Crystals of space group P4/mmm: refractive index at 589 nm and median optical transition energy

This table collects 6 crystals of space group P4/mmm together with their refractive index at 589 nm and median optical transition energy. The values come from calculations with r2SCAN (shifted to the G0W0@HSE06 gap), run in VASP.

```
crystal    refractive index at 589 nm  median optical transition energy (eV)
ZrGe2SnO6                         2.8                                  5.451
ZrSnPb2O6                         2.4                                  7.289
HfSnPb2O6                         2.4                                  7.552
TaAlPb2O6                         2.4                                  7.990
LaYAl2O6                          2.0                                 11.231
Sr2ZrSnO6                         1.9                                 11.264
```

The refractive index at 589 nm runs from 1.9 for Sr2ZrSnO6 up to 2.8 for ZrGe2SnO6. As a general tendency, the refractive index at 589 nm is lower where the median optical transition energy is higher.